**Computed values for crystals that contain silicon: densities of states near the Fermi level**

Calculated densities of states near the Fermi level are given for 17 crystals that contain silicon. The calculations were done with PBEsol+SOC in GPAW 26.7.0. The crystal structures were relaxed beforehand with r2SCAN. This is a different method. The mean atomic mass is fixed by the formula. It is not obtained from the calculations.

| crystal | structure | mean atomic mass (u) | DOS within 0.2 eV of the Fermi level (states/eV per atom) |
|---|---|---|---|
| Ti4Si3Ge | P2/m | 43.5 | 0.54 |
| CoNiPdSi6 | Imm2 | 43.6 | 0.17 |
| Ti3PdSi4 | Pm | 45.3 | 0.68 |
| Si5Ge2Sn | P3m1 | 50.5 | 0.12 |
| RuMo2Si6 | P-3m1 | 51.3 | 0.55 |
| WSiC2 | R3m | 59.0 | 0.36 |
| ZrTa2SiC4 | P3m1 | 66.2 | 0.58 |
| Ta2NbSiC4 | P3m1 | 66.4 | 0.39 |
| TiWMoSi3 | Amm2 | 68.7 | 0.16 |
| YRh2Si2 | I4/mmm | 70.2 | 0.45 |
| HfTa2SiC4 | P3m1 | 77.1 | 0.52 |
| PdWMoSi3 | Amm2 | 78.4 | 0.75 |
| Co2Pt2Si3Ge | Pm | 83.1 | 0.25 |
| TiPtIr2Si4 | Pm | 92.5 | 0.48 |
| PtWMoSi3 | Amm2 | 93.2 | 0.70 |
| LuOs2Si2 | I4/mmm | 122.3 | 0.58 |
| Pt2SiGe | Pmn2_1 | 122.7 | 0.25 |

No clear tendency links the density of states near the Fermi level to the mean atomic mass in these data.

Whether each of these crystals can actually be made is not shown by such calculations. Some are known only on paper.